**Band gap and effective hole mass computed for crystals that contain yttrium**

For 6 crystals that contain yttrium, band gap and effective hole mass were computed at the revTPSS level with VASP, as listed below. Geometry relaxation was done separately, with r2SCAN. Mean atomic mass comes from the formula, not from the calculations.

| crystal | mean atomic mass (u) | band gap (eV) | hole mass (mₑ) |
|---|---|---|---|
| YSc2In2N5 (R-3m) | 47.85 | 0.7 | 0.4 |
| Y2BeP2S (P-6m2) | 46.81 | 1.0 | 0.5 |
| Y3GeN3O2 (Fmm2) | 45.93 | 2.3 | 0.9 |
| YNbO4 (I-4m2) | 40.97 | 1.9 | 2.9 |
| YCrO3 (Pnma) | 37.78 | 1.5 | 2.4 |
| YNbSiGeO8 (I-4m2) | 34.21 | 2.9 | 3.1 |

Crystals with a larger effective hole mass mostly have a larger band gap as well. Compare YNbO4 with Y3GeN3O2: effective hole mass 2.9 mₑ and 0.9 mₑ, band gap 1.9 eV and 2.3 eV. Here the larger effective hole mass comes with the smaller band gap. Of all entries, YNbSiGeO8 reaches the largest band gap (2.9 eV), while YSc2In2N5 has the smallest (0.7 eV).